This table lists the formation energy and volume per atom of 14 crystals of space group C2/m, which I calculated with PBE in SIESTA 5.4.2.

| crystal | formation energy (eV/atom) | volume per atom (Å³) |
|---|---|---|
| ZnCuO2 | -0.93 | 9.9 |
| Na2CO3 | -1.78 | 12.0 |
| YSc5N6 | -2.13 | 12.1 |
| Li7InO4 | -1.45 | 13.5 |
| Ni5S8 | -0.33 | 15.6 |
| Zr2V2ReW | -0.25 | 17.4 |
| Ni5Se8 | -0.22 | 18.2 |
| CsKCr4As4 | -0.18 | 21.0 |
| Cu2Ag3Cl5 | -0.54 | 22.3 |
| CuAu2Sn3 | -0.07 | 22.3 |
| Ni5Te8 | -0.09 | 22.3 |
| In3Au5Se4 | 0.01 | 27.3 |
| In3Sn2 | 0.03 | 28.3 |
| Ca6InAu | -0.30 | 33.6 |

In this table In3Sn2 reaches the highest formation energy, 0.03 eV/atom, while YSc5N6 has the lowest formation energy, -2.13 eV/atom. Most crystals with a larger volume per atom also come out with a higher formation energy. Against this tendency, the formation energy of Ca6InAu (-0.30 eV/atom) is lower than that of CuAu2Sn3 (-0.07 eV/atom), although Ca6InAu has a larger volume per atom (33.6 Å³ against 22.3 Å³).